Formation energy and volume per atom of crystals of space group P3m1

For 11 crystals of space group P3m1 I have put together the formation energy and volume per atom below. None of these numbers are measured. They come from LDA calculations run in CP2K.

\begin{tabular}{lrr}
\hline
crystal & formation energy (eV/atom) & volume per atom (Å³) \\
\hline
GaInGe2Te5 & -0.149 & 26.8 \\
BiSbSe2 & -0.229 & 27.3 \\
AlInAs2 & -0.324 & 24.9 \\
Cd2SnTeSe2 & -0.367 & 24.6 \\
AlGa3SbN3 & -0.510 & 14.7 \\
ZrSnTe2S2 & -0.780 & 25.4 \\
TiAsCl & -1.062 & 19.5 \\
ScInN2 & -1.153 & 14.2 \\
Mg2SeS & -1.301 & 24.1 \\
ScAlBN3 & -1.310 & 9.9 \\
Al2GaN3 & -1.440 & 10.5 \\
\hline
\end{tabular}

- The volume per atom ranges from 9.9 Å³ for ScAlBN3 up to 27.3 Å³ for BiSbSe2.
- As a rough guide, the crystals whose volume per atom is larger are mostly also the ones whose formation energy is higher.
- Compare ZrSnTe2S2 with Cd2SnTeSe2: the volume per atom is 25.4 Å³ for ZrSnTe2S2 and 24.6 Å³ for Cd2SnTeSe2, so ZrSnTe2S2 has the larger volume per atom. Even so, its formation energy of -0.780 eV/atom is lower than the -0.367 eV/atom of Cd2SnTeSe2.
- Averaged over the 4 crystals that contain nitrogen, the volume per atom is 12.3 Å³. For the remaining crystals the mean is 24.7 Å³.